Below are calculated values of maximum shift of a host atom and outward shift of the neighbours for 10 point defects in crystals that contain oxygen. All calculations used rigid-ion Morse in LAMMPS 22 Jul 2025.

```
crystal	crystal structure	defect	max. shift of a host atom (Å)	mean outward shift of neighbours (Å)
MgZnO2	R-3m	Mg-on-Zn antisite, cell of 28 atoms	0.0	0.014
MgZn4O5	I-4	Mg-on-Zn antisite, cell of 40 atoms	0.0	0.024
TiSiO4	Cmmm	Ti-on-Si antisite, cell of 24 atoms	0.1	0.071
ScAlO3	R32	Sc-on-Al antisite, cell of 40 atoms	0.1	0.105
MgZn2O3	Cm	Zn-on-Mg antisite (site 2 of 2), cell of 36 atoms	0.0	-0.022
MgZn3O4	Pmm2	Zn-on-Mg antisite, cell of 32 atoms	0.0	-0.024
Mg3Zn5O8	Pm	Mg-on-Zn antisite (site 2 of 5), cell of 32 atoms	0.0	0.023
Ti2MnNiO6	R3	Mn-on-Ni antisite, cell of 40 atoms	0.1	0.046
SiGeO4	Cmmm	Ge-on-Si antisite, cell of 48 atoms	0.0	0.040
MgZn5O6	P3m1	Mg-on-Zn antisite (site 5 of 5), cell of 36 atoms	0.0	0.023
```

Sorting by outward shift of the neighbours shows a tendency: a larger outward shift of the neighbours is usually paired with a larger maximum shift of a host atom. For the 6 crystals that contain zinc, the mean outward shift of the neighbours is 0.006 Å, compared with 0.066 Å for the others.